Comparing crystals of space group I4/mmm that contain oxygen by band gaps

In this example, VASP and MS2 were used to calculate the band gaps for 18 crystals of space group I4/mmm that contain oxygen, and the results are collected in the table below. For the geometry, the structures were taken as relaxed earlier with PBE. The column with the mean atomic mass is worked out from the formula and is not an output of the calculations.

| crystal | band gap (eV) | mean atomic mass (u) |
|---|---|---|
| VO2 | 0.00 | 27.65 |
| Nb2O5 | 1.22 | 37.97 |
| Ba4ZrTiSn2O12 | 2.20 | 55.89 |
| BaO2 | 2.66 | 56.44 |
| Na2Ti2Sb2O | 0.00 | 57.32 |
| Sr2HfO4 | 3.86 | 59.68 |
| Sr3Hf2O7 | 3.85 | 60.99 |
| Sr2IrO4 | 0.00 | 61.64 |
| Ta2O5 | 1.81 | 63.13 |
| Ba4CaO5 | 2.26 | 66.94 |
| Y2TeO2 | 1.19 | 67.48 |
| Cd2PbO4 | 0.00 | 70.86 |
| Ba2HfO4 | 3.63 | 73.88 |
| Ba2PbO4 | 1.42 | 77.98 |
| Ba4PbO5 | 1.14 | 83.65 |
| La2TeO2 | 2.25 | 87.48 |
| Dy2TeO2 | 0.00 | 96.92 |
| Si2Bi2O | 0.00 | 98.03 |

Compare Sr3Hf2O7 and Sr2IrO4: their mean atomic mass is nearly the same (60.99 u and 61.64 u), but their band gap differs clearly (3.85 eV and 0.00 eV). It is worth checking whether mean atomic mass and band gap are related. For these crystals, no clear link can be seen.